## Formation energy and band gap across crystals that contain oxygen

Calculations with PBE in the unnamed plane-wave code gave the formation energy and band gap listed here. The table holds 9 crystals that contain oxygen.

| crystal | structure | formation energy (eV/atom) | band gap (eV) |
|---|---|---|---|
| NbRuO4 | P2_1/c | -1.85 | 0.000 |
| Ca4Mn2Al2O11 | P4/mmm | -2.54 | 0.000 |
| YCd4SbS2O2 | P4/mmm | -0.79 | 0.000 |
| Pt3RhO8 | P2/m | -0.55 | 0.000 |
| AlAuO2 | R-3m | -1.58 | 0.000 |
| ZrTeO | P2_13 | -1.95 | 1.177 |
| Ti2Sn3O10 | Cmm2 | -2.15 | 1.803 |
| HfO2 | P4_2/mnm | -3.44 | 3.902 |
| SiO2 | P6_222 | -2.77 | 5.543 |

The highest formation energy in the table belongs to Pt3RhO8. The lowest belongs to HfO2. Crystals with a higher formation energy mostly have a smaller band gap. ZrTeO and Ca4Mn2Al2O11 are one exception. The formation energy of ZrTeO is higher (-1.95 eV/atom against -2.54 eV/atom). But its band gap is larger (1.177 eV against 0.000 eV). With PBE, calculated band gaps are usually too small compared with measurement.